Listed below are 10 crystals of space group P-3m1 with their Young's modulus, elastic constant C44, elastic constant C13 and Debye temperature. All values were calculated with EAM in LAMMPS.

| crystal | Young's modulus (GPa) | C44 (GPa) | C13 (GPa) | elastic Debye temperature (K) |
|---|---|---|---|---|
| TaMo2 | 271.8 | 99.3 | 173.65 | 375 |
| FeMo2 | 256.9 | 93.4 | 129.20 | 442 |
| Fe3Co2Pt | 215.8 | 69.0 | 139.38 | 390 |
| Co3Pt2 | 171.3 | 63.7 | 163.96 | 296 |
| Fe3Co2Pd | 168.3 | 54.1 | 110.06 | 384 |
| Fe3Co2Ni | 158.9 | 52.9 | 86.88 | 396 |
| Ni5Pd | 163.5 | 47.5 | 81.63 | 376 |
| Fe8CoNi3 | 108.3 | 37.2 | 67.14 | 326 |
| Co3Ni2Ag | 126.7 | 36.1 | 88.50 | 330 |
| TiAl5 | 61.3 | 13.8 | 47.13 | 359 |

Of all crystals listed, TaMo2 has the highest elastic constant C44, at 99.3 GPa, and TiAl5 the lowest, at 13.8 GPa. Where the Young's modulus is higher, the elastic constant C44 is mostly higher too. Against this tendency, Ni5Pd has a higher Young's modulus than Fe3Co2Ni (163.5 GPa against 158.9 GPa) and still a lower elastic constant C44 (47.5 GPa against 52.9 GPa). When one element is exchanged for heavier members of the same group, as in Fe3Co2Ni 52.9 GPa, Fe3Co2Pd 54.1 GPa, Fe3Co2Pt 69.0 GPa, the elastic constant C44 rises at each step.